Listed below are the net spin moment per atom, mean nearest-neighbour distance and density of 8 crystals of three elements, as calculated using PBEsol and the GPAW code. The mean atomic mass listed in the table follows from the composition and requires no calculation.

| crystal | net moment per atom (μB) | mean nearest-neighbour distance (Å) | density (g/cm³) | mean atomic mass (u) |
|---|---|---|---|---|
| Ti2VFe3 (P-3m1) | 0.10 | 2.481 | 7.169 | 52.37 |
| NaV2O5 (Pmmn) | 0.12 | 1.816 | 3.458 | 25.61 |
| Ga6FeMo (C2/m) | 0.27 | 2.647 | 8.096 | 71.27 |
| V3MoSe8 (C2/m) | 0.28 | 2.462 | 6.588 | 73.38 |
| Co2NiRh (Cmmm) | 1.13 | 2.523 | 10.145 | 69.87 |
| MnZnS2 (P-3m1) | 1.21 | 2.525 | 4.726 | 46.11 |
| FeCo6Pt (P4/mmm) | 1.60 | 2.486 | 11.138 | 75.57 |
| Fe3Co2Pt (P4/mmm) | 1.97 | 2.465 | 11.195 | 80.08 |

Crystals with a higher density tend to have a higher mean atomic mass as well. An exception is Co2NiRh: its density (10.145 g/cm³) is higher than that of V3MoSe8 (6.588 g/cm³), yet its mean atomic mass (69.87 u) is lower than that of V3MoSe8 (73.38 u). Although the atoms of V3MoSe8 are heavier, it is the less dense of the two because they take up more room, with a volume per atom of 18.497 Å³ against 11.436 Å³ for Co2NiRh. Since density is the mean atomic mass divided by the volume per atom, this accounts for the difference entirely.